Values of formation energy, density and density of states near the Fermi level for 9 crystals of three elements are given below. They were calculated with the unnamed code at the PBE+D3(BJ) level.

```
crystal	structure	formation energy (eV/atom)	density (g/cm³)	DOS within 0.2 eV of the Fermi level (states/eV per atom)
TiSeS	C2/m	-1.275	4.5	0.2
ZrPtSe4	P-3m1	-0.855	7.5	0.2
NbMoSe4	Cm	-0.763	6.9	0.6
NbSbS4	P2/m	-0.712	4.4	0.2
InCuO2	P4mm	-0.701	7.2	0.3
ReMoSe4	Cm	-0.408	8.5	0.4
ReSeS	P-6m2	-0.246	9.2	0.8
TlAuS2	P3m1	-0.042	7.6	0.4
CdPtSb3	I4mm	0.039	9.8	0.5
```

CdPtSb3 has the highest density in the table, at 9.8 g/cm³. NbSbS4 has the lowest, at 4.4 g/cm³. Where the formation energy is higher, the density is mostly higher too. NbSbS4 and ZrPtSe4 go against this tendency. NbSbS4 has the higher formation energy of the two (-0.712 eV/atom against -0.855 eV/atom). Yet its density is lower: 4.4 g/cm³ against 7.5 g/cm³. Compare NbSbS4 (formation energy -0.712 eV/atom, density 4.4 g/cm³) with InCuO2 (formation energy -0.701 eV/atom, density 7.2 g/cm³). The formation energies are close, the densities clearly differ.